Computed band gap and mean nearest-neighbour distance for crystals of two elements

This table holds band gap and mean nearest-neighbour distance for 16 crystals of two elements, all calculated in SIESTA at the PBEsol+D3(BJ) level.

```json
[
  {"crystal": "P3N5 (Imm2)", "band gap (eV)": 2.48, "mean nearest-neighbour distance (Å)": 1.68},
  {"crystal": "GaN (wurtzite)", "band gap (eV)": 1.99, "mean nearest-neighbour distance (Å)": 1.94},
  {"crystal": "Cu2S (Pn-3m)", "band gap (eV)": 1.34, "mean nearest-neighbour distance (Å)": 2.09},
  {"crystal": "Cu2Se (Pn-3m)", "band gap (eV)": 1.80, "mean nearest-neighbour distance (Å)": 2.22},
  {"crystal": "Na2O (rutile)", "band gap (eV)": 1.09, "mean nearest-neighbour distance (Å)": 2.25},
  {"crystal": "GaS (R3m)", "band gap (eV)": 1.29, "mean nearest-neighbour distance (Å)": 2.33},
  {"crystal": "Li2Se (antifluorite)", "band gap (eV)": 2.99, "mean nearest-neighbour distance (Å)": 2.54},
  {"crystal": "HgS (zinc blende)", "band gap (eV)": 0.00, "mean nearest-neighbour distance (Å)": 2.54},
  {"crystal": "In2S3 (R-3c)", "band gap (eV)": 0.46, "mean nearest-neighbour distance (Å)": 2.55},
  {"crystal": "SiSn3 (P-4m2)", "band gap (eV)": 0.00, "mean nearest-neighbour distance (Å)": 2.66},
  {"crystal": "CdTe (R3m)", "band gap (eV)": 0.87, "mean nearest-neighbour distance (Å)": 2.79},
  {"crystal": "Na2Se (antifluorite)", "band gap (eV)": 2.24, "mean nearest-neighbour distance (Å)": 2.88},
  {"crystal": "CaSe (rock salt)", "band gap (eV)": 1.98, "mean nearest-neighbour distance (Å)": 2.90},
  {"crystal": "PbSe (zinc blende)", "band gap (eV)": 0.62, "mean nearest-neighbour distance (Å)": 2.94},
  {"crystal": "K2S (antifluorite)", "band gap (eV)": 2.57, "mean nearest-neighbour distance (Å)": 3.12},
  {"crystal": "K2Se (antifluorite)", "band gap (eV)": 2.34, "mean nearest-neighbour distance (Å)": 3.24}
]
```

No clear link between band gap and mean nearest-neighbour distance appears in these data.